Calculated change in volume per atom, distance to the site's neighbours and substitution energy for 9 chlorine-doped crystals (MACE-MPA-0, MACE).

```
crystal,crystal structure,defect,change in volume (%),mean distance to neighbours (Å),substitution energy (eV)
NbAsP,C2/m,"Cl-doped, cell of 36 atoms",0.7,2.4731,0.69
ZrO2,P4_2/nmc,"Cl-doped, cell of 24 atoms",5.0,2.3870,4.78
Hf5Te4,I4/m,"Cl-doped, cell of 27 atoms",-1.3,2.9485,0.54
Zn5CdO6,P3m1,"Cl-doped, cell of 36 atoms",3.6,2.4459,1.77
La2O3,C2/m,"Cl-doped, −2.4% biaxial strain in the (10-10) plane, cell of 40 atoms",3.6,2.7913,3.05
GeSe2,I-42d,"Cl-doped, cell of 24 atoms",1.4,2.4335,-0.51
TaNbC2,P-6m2,"Cl-doped, cell of 32 atoms",2.9,2.4520,1.79
BaSrRu2O6,Amm2,"Cl-doped, cell of 30 atoms",3.2,2.2544,1.80
Zr2S,CdI2 type,"Cl-doped, cell of 27 atoms",0.5,2.6680,1.41
```

Where the change in volume per atom is larger, the substitution energy tends to be higher as well. Cl-doped GeSe2 goes against this: its change in volume per atom is larger than that of Cl-doped Zr2S (1.4 % against 0.5 %), yet its substitution energy of -0.51 eV is lower than the 1.41 eV of Cl-doped Zr2S. Of all entries, Cl-doped ZrO2 shows the largest change in volume per atom (5.0 %) and Cl-doped Hf5Te4 the smallest (-1.3 %).